### Calculated substitution energy and maximum gap near the Fermi level of point defects in crystals that contain nitrogen

Here we look at 10 point defects in crystals that contain nitrogen. Their substitution energy and maximum gap near the Fermi level were calculated in VASP 6.6.1 with PBE, and the table below shows the results.

```
crystal	crystal structure	defect	substitution energy (eV)	max. gap near the Fermi level (eV)
BaSrCa2N2Cl2	R3m	Se-doped, cell of 32 atoms	1.80	1.9
Sc3In2N5	C2/m	Cd-doped, cell of 30 atoms	1.55	1.7
AlN	wurtzite	Si-doped, cell of 36 atoms	8.15	1.6
Al2Ga3InN6	P-4m2	Sc-doped, cell of 48 atoms	-3.49	1.6
Si2GeSn3N8	Pm	Nb-doped, cell of 28 atoms	-1.86	1.4
Si2Ge3SnN8	Pm	V-doped, cell of 28 atoms	-1.05	1.2
Si3Ge3N8	R-3m	S-doped, cell of 28 atoms	3.74	1.0
Al2Ga2P3N	C2	O-doped, cell of 32 atoms	-1.51	0.9
B2PN	P-4m2	Se-doped, cell of 32 atoms	2.75	0.5
Zn3Si2GeN6	P31m	Al-doped, cell of 36 atoms	-0.65	0.2
```

The maximum gap near the Fermi level ranges from 0.2 eV for Al-doped Zn3Si2GeN6 up to 1.9 eV for Se-doped BaSrCa2N2Cl2. If you compare the substitution energy with the maximum gap near the Fermi level, you will not find a consistent pattern in this table.

In what follows the defects are neutral, and the energies assume that atoms are exchanged with the pure elements.